**Longitudinal speed of sound, transverse speed of sound and shear modulus calculated for crystals of four elements**

Using VASP with N12, we computed the longitudinal speed of sound, transverse speed of sound and shear modulus of 13 crystals of four elements, and the table reports the results.

```
crystal             longitudinal speed of sound (km/s)  transverse speed of sound (km/s)  shear modulus (GPa)
Mg2ZnCdO4 (R-3m)                                   6.7                               3.7                   79
BaSrTi2O6 (R3m)                                    5.9                               3.1                   55
AlAgSiS4 (I-4)                                     4.7                               2.5                   20
Rb2KNb3O9 (P3m1)                                   5.2                               2.4                   31
In3AgP2Te2 (P-4m2)                                 3.8                               2.0                   21
LiGa2AgSe4 (I-4)                                   3.8                               2.0                   19
In3AuP2Te2 (P-4m2)                                 3.7                               1.9                   23
LiIn3P2Te2 (P-4m2)                                 3.6                               1.9                   18
Sr2ZnBiP (P2_1/m)                                  3.3                               1.9                   19
Mg2InAgSe4 (I-42m)                                 3.9                               1.8                   16
AlCd2AgSe4 (I-42m)                                 3.8                               1.8                   18
AlCd2AuSe4 (I-42m)                                 3.6                               1.7                   17
Ca2InAgSe4 (I-42m)                                 3.3                               1.1                    5
```

In general, the transverse speed of sound is higher where the shear modulus is higher, with some exceptions. An example that departs from the trend is In3AuP2Te2. Its shear modulus of 23 GPa lies above the 19 GPa of LiGa2AgSe4, yet its transverse speed of sound is lower: 1.9 km/s against 2.0 km/s. Of all entries, Mg2ZnCdO4 shows the highest shear modulus and Ca2InAgSe4 the lowest, at 79 GPa and 5 GPa respectively.